Data on point defects in crystals that contain phosphorus: density of states near the Fermi level, change in volume per atom and distance to the site's neighbours

This table gives density of states near the Fermi level, change in volume per atom and distance to the site's neighbours for 7 point defects in crystals that contain phosphorus. They were computed in VASP 6.6.1 at the PBE level.

| crystal | crystal structure | defect | DOS within 0.4 eV of the Fermi level (states/eV per atom) | change in volume (%) | mean distance to neighbours (Å) |
|---|---|---|---|---|---|
| Mg2SnPCl3 | P4/mmm | Sb-doped, cell of 28 atoms | 0.16 | −0.51 | 2.7491 |
| Zn2CdSb2P4 | P-42m | Ga-doped, cell of 36 atoms | 0.24 | −0.30 | 2.5418 |
| Ta3Nb3As2P4 | Cm | 11.1% Hf | 0.27 | 0.68 | 2.6054 |
| Hf2PN | R-3m | 25% C | 0.26 | 0.78 | 2.3001 |
| NiMoP | P-62m | As-doped, cell of 27 atoms | 0.69 | 1.17 | 2.3071 |
| ZrRuP | P-62m | 16.7% As | 0.54 | 1.33 | 2.7034 |
| MnNiP | P-62m | Se-doped, cell of 27 atoms | 0.70 | 2.35 | 2.5059 |

A higher density of states near the Fermi level is, as a rule, accompanied by a larger change in volume per atom. Ta3Nb3As2P4 with 11.1% Hf and Hf2PN with 25% C go against this tendency. The density of states near the Fermi level of Ta3Nb3As2P4 with 11.1% Hf is higher (0.27 states/eV per atom against 0.26 states/eV per atom), yet its change in volume per atom is smaller: 0.68 % against 0.78 %. The density of states near the Fermi level is highest for Se-doped MnNiP (0.70 states/eV per atom) and lowest for Sb-doped Mg2SnPCl3 (0.16 states/eV per atom). As-doped NiMoP and Se-doped MnNiP have nearly the same density of states near the Fermi level, 0.69 states/eV per atom and 0.70 states/eV per atom, but clearly different changes in volume per atom, 1.17 % and 2.35 %.